Below are 13 crystals that contain silicon with their maximum atomic spin moment, degree of spin polarisation near the Fermi level and density of states near the Fermi level, as calculated using the unnamed plane-wave code with r2SCAN. All geometries come from an earlier relaxation with PBE. The column for mean atomic mass follows from each formula and is not an output of the calculations.

```
crystal            max. spin moment of an atom (μB)  degree of spin polarisation (%)  DOS within 0.2 eV of the Fermi level (states/eV per atom)  mean atomic mass (u)
GdPdRuSi2 (I-4m2)                             7.095                             0.16                                                      0.410                  84.2
SmHfSi (I4/mmm)                               5.671                            74.29                                                      1.681                 119.0
Fe3Si (Fm-3m)                                 2.641                            40.26                                                      0.699                  48.9
Mn2SiGe (P2_1)                                2.286                            47.17                                                      0.298                  52.6
CrCo2Si (Heusler)                             2.073                            99.92                                                      0.458                  49.5
FeCo3Si3Ge (R3)                               1.160                            42.66                                                      0.259                  48.7
Ru4SiGe (P-6m2)                               1.086                            48.21                                                      0.865                  84.2
CoSi (CsCl type)                              0.988                            28.61                                                      0.259                  43.5
CrCoSi2 (P2_1)                                0.844                            32.77                                                      0.476                  41.8
Co3RuSi3Ge (R3)                               0.620                            38.73                                                      0.459                  54.3
Sc2V2SiGe (P4mm)                              0.220                            27.46                                                      0.565                  48.8
Cu2HgSiO4 (P-3m1)                             0.170                            68.84                                                      0.322                  52.5
ZnCu2SiO4 (P-3m1)                             0.134                            57.61                                                      0.251                  35.6
```

Degree of spin polarisation near the Fermi level and mean atomic mass do not appear to be related in any clear way here. Of the crystals in the table, 3 contain ruthenium. Their mean degree of spin polarisation near the Fermi level is 29.03 %, compared with 51.96 % for the remainder. Degree of spin polarisation near the Fermi level ranges from 0.16 % for GdPdRuSi2 up to 99.92 % for CrCo2Si.